# Crystals that contain silicon: minimum direct gap and effective electron mass

This table lists the minimum direct gap and effective electron mass of 12 crystals that contain silicon, which I calculated with r2SCAN in VASP. The geometries were relaxed with PBE in a separate step before I ran these calculations. The column with the mean atomic mass comes from the formulas, not from the calculations. Some of the crystals in this data set exist only on paper, and calculations like these do not show which of them can be made.

```
crystal,structure,mean atomic mass (u),minimum direct gap (eV),electron mass (mₑ)
SrSi2PbO6,P4/mmm,45,3.88,0.3
SiSn3O8,R-3,43,1.67,0.2
LuInSi2O7,C2,42,3.97,0.4
SiGeSn2O8,Immm,39,1.81,0.2
SnSiO4,P2,35,3.21,0.5
Sr2ZrSi2O8,P4bm,35,4.45,0.5
Si2SnO6,C2,30,4.00,0.6
Si2SnO6,C222,30,3.76,0.6
Sc2SiGeO7,Cm,28,5.07,2.3
Mg2ZrSiO6,R3,26,5.26,1.2
TiSi5N8,R-3m,21,1.35,0.7
Na2Si2O5,Ccc2,20,4.99,0.5
```

On the whole, a higher mean atomic mass goes with a smaller effective electron mass in this table. Against this tendency, the effective electron mass of Sc2SiGeO7 (2.3 mₑ) is larger than that of Na2Si2O5 (0.5 mₑ), although Sc2SiGeO7 has a higher mean atomic mass (28 u against 20 u).